For 9 crystals of three elements, the net spin moment per atom, degree of spin polarisation near the Fermi level and density of states near the Fermi level were calculated with MS2, using GPAW 26.7.0. The results are given in the table below. The structures entering these calculations were taken from an earlier relaxation with PBE.

\begin{tabular}{lrrr}
\hline
crystal & net moment per atom (μB) & degree of spin polarisation (\%) & DOS within 0.2 eV of the Fermi level (states/eV per atom) \\
\hline
MnWB8 (P2/m) & 0.066 & 7.5 & 0.098 \\
AlFe2B2 (Cmmm) & 0.577 & 26.1 & 0.199 \\
TiInAs2 (P3m1) & 0.250 & 90.2 & 0.374 \\
MnNiP (P-62m) & 0.857 & 19.8 & 0.558 \\
MnAuP (P-62m) & 1.452 & 25.8 & 0.592 \\
ScFeGe (P-62m) & 0.751 & 24.8 & 0.642 \\
Co2AgIr (P4/mmm) & 1.258 & 45.6 & 0.715 \\
Ti2AlCo (P4/mmm) & 0.234 & 12.6 & 0.903 \\
Ni2PBr (R3m) & 0.272 & 41.9 & 0.975 \\
\hline
\end{tabular}

In this set of crystals, the density of states near the Fermi level does not follow the net spin moment per atom in any recognizable way. Of all crystals listed, Ni2PBr has the highest density of states near the Fermi level (0.975 states/eV per atom), while MnWB8 has the lowest (0.098 states/eV per atom).